## Heat capacity at 300 K, lattice parameter c and c-axis thermal expansion coefficient at 300 K of crystals of the NiAs type

The table lists the heat capacity at 300 K, lattice parameter c and c-axis thermal expansion coefficient at 300 K of 6 crystals of the NiAs type, all calculated with PBEsol in VASP.

| crystal | isobaric heat capacity at 300 K (J/(K·mol of atoms)) | c (Å) | c-axis thermal expansion coefficient at 300 K (×10⁻⁶/K) |
|---|---|---|---|
| PtSn | 24.88 | 5.4407 | 7.4 |
| CdSe | 25.48 | 6.5797 | 25.0 |
| NiS | 24.17 | 5.0747 | 14.3 |
| NiSe | 24.98 | 5.1042 | 16.8 |
| TiS | 22.20 | 6.4117 | 2.7 |
| NiTe | 25.18 | 5.1851 | 16.3 |

At the top of the heat capacity at 300 K range stands CdSe with 25.48 J/(K·mol of atoms). At the bottom stands TiS with 22.20 J/(K·mol of atoms). The table shows a tendency for the c-axis thermal expansion coefficient at 300 K to rise along with the heat capacity at 300 K.

Compare PtSn and NiS: the heat capacity at 300 K is 24.88 J/(K·mol of atoms) for PtSn and 24.17 J/(K·mol of atoms) for NiS, while the c-axis thermal expansion coefficient at 300 K is 7.4 ×10⁻⁶/K and 14.3 ×10⁻⁶/K. Against the tendency, the c-axis thermal expansion coefficient at 300 K of PtSn is smaller. The heat capacity at 300 K barely separates PtSn (24.88 J/(K·mol of atoms)) from NiSe (24.98 J/(K·mol of atoms)), while the c-axis thermal expansion coefficient at 300 K does: 7.4 ×10⁻⁶/K against 16.8 ×10⁻⁶/K. Along NiS 24.17 J/(K·mol of atoms), NiSe 24.98 J/(K·mol of atoms), NiTe 25.18 J/(K·mol of atoms), where a single element moves down its group, the heat capacity at 300 K rises steadily.